Listed here are 10 elemental crystals together with their Young's modulus and volume per atom. The values come from MEAM calculations run in LAMMPS.

```
crystal	structure	Young's modulus (GPa)	volume per atom (Å³)
C	P6_3/mmc	732	5.628
Si	diamond	160	19.981
Ir	hcp	555	14.168
C	diamond	718	5.623
Zr	fcc	106	23.283
Si	P6_3/mmc	203	20.089
Mg	hcp	48	23.174
Pd	P6_3/mmc	143	14.718
Pt	fcc	185	15.029
Y	hcp	59	33.173
```

Crystals with a larger volume per atom tend to have a lower Young's modulus. The trend does not hold for Si (P6_3/mmc) and Pd. Although Si (P6_3/mmc) has a larger volume per atom (20.089 Å³ versus 14.718 Å³), its Young's modulus is higher, at 203 GPa compared with 143 GPa. The largest volume per atom in the table belongs to Y, at 33.173 Å³, and the smallest to C (diamond), at 5.623 Å³.